Films that contain magnesium, calculated ionisation energy, band gap and electron affinity

The following table gives ionisation energy, band gap and electron affinity for 7 films that contain magnesium. These are calculated values, obtained with VASP 6.6.1 at the r2SCAN level. Structural relaxation was carried out separately, with PBE, prior to these calculations.

```
crystal           crystal structure    film  ionisation energy (eV)  band gap (eV)  electron affinity (eV)
BaMgC2O6(11-20)                R-3m  10.2 Å                   6.809           4.42                   2.390
Mg3Zn2O5(110)                I4/mmm   4.3 Å                   5.307           2.61                   2.701
Mg2As2O7(110)                  C2/m   5.2 Å                   8.046           3.76                   4.286
MgO(110)                  rock salt   9.0 Å                   4.875           2.57                   2.306
MgZnSeS(11-20)                 P3m1   8.1 Å                   6.402           3.13                   3.276
MgZn2HgO4(11-20)               P3m1   5.0 Å                   5.859           1.52                   4.341
MgTe(11-20)                wurtzite   9.2 Å                   6.219           3.27                   2.946
```

On the whole, crystals with a higher ionisation energy also have a larger band gap. Compare Mg2As2O7(110) with BaMgC2O6(11-20): ionisation energy 8.046 eV against 6.809 eV, band gap 3.76 eV against 4.42 eV. Here the higher ionisation energy comes with a smaller band gap, contrary to the tendency.